**Crystals of space group P3m1: effective electron mass, effective hole mass and minimum direct gap**

For 8 crystals of space group P3m1, the effective electron mass, effective hole mass and minimum direct gap were computed at the GLLB-SC level with GPAW. The table gives the results. Before these calculations, all structures were relaxed with a different method, PBEsol. Unlike the other columns, the mean atomic mass comes from the formula and not from the calculations.

| crystal | electron mass (mₑ) | hole mass (mₑ) | mean atomic mass (u) | minimum direct gap (eV) |
|---|---|---|---|---|
| Pb6Te3Se2S | 0.377 | 0.6 | 151.3 | 1.639 |
| MgZn5Te6 | 0.116 | 0.3 | 93.1 | 2.163 |
| In2AsP | 0.043 | 0.1 | 83.9 | 0.672 |
| MgZn5Se6 | 0.135 | 0.4 | 68.8 | 2.536 |
| Zn3Se2S | 0.152 | 0.3 | 64.4 | 2.539 |
| MgZn5S6 | 0.214 | 0.6 | 45.3 | 3.947 |
| ScGaN2 | 0.236 | 2.7 | 35.7 | 3.895 |
| MgZn3O4 | 0.296 | 0.8 | 35.6 | 2.998 |

- The effective hole mass spans from 0.1 mₑ for In2AsP to 2.7 mₑ for ScGaN2.
- The effective electron mass and the effective hole mass tend to move together. Where the effective electron mass is larger, the effective hole mass is mostly larger too.
- Compare Pb6Te3Se2S and ScGaN2: the effective electron mass is 0.377 mₑ for Pb6Te3Se2S and 0.236 mₑ for ScGaN2, while the effective hole mass is 0.6 mₑ and 2.7 mₑ. Against the tendency, the effective hole mass of Pb6Te3Se2S is smaller.
- Each step in MgZn5S6 0.6 mₑ, MgZn5Se6 0.4 mₑ, MgZn5Te6 0.3 mₑ takes one element one period further down its group, and each step lowers the effective hole mass.